Using Quantum ESPRESSO 7.5, PBE calculations were carried out for 8 vanadium-doped crystals that contain silicon. The table holds their calculated maximum atomic spin moment and gap between filled and empty levels.

| crystal | crystal structure | defect | max. spin moment of an atom (μB) | gap between filled and empty levels (eV) |
|---|---|---|---|---|
| SiGeSnN4 | Pm | V-doped, cell of 28 atoms | 0.67 | 0.03 |
| SiC | P6_3mc | V-doped, cell of 48 atoms | 0.74 | 0.00 |
| Si2GeN4 | I-42d | V-doped, cell of 28 atoms | 0.74 | 0.13 |
| Si3N4 | I-43d | V-doped, cell of 28 atoms | 0.75 | 0.29 |
| HfSi2SnO8 | I-4m2 | V-doped, cell of 48 atoms | 0.89 | 0.89 |
| ZrSi5N8 | I-4 | V-doped, cell of 28 atoms | 0.67 | 0.17 |
| NbSi2BiO8 | I-4m2 | V-doped, cell of 36 atoms | 0.27 | 0.03 |
| ZrPtSi | half-Heusler | V-doped, cell of 24 atoms | 1.19 | 0.00 |

The maximum atomic spin moment and the gap between filled and empty levels showed no evident connection across these crystals.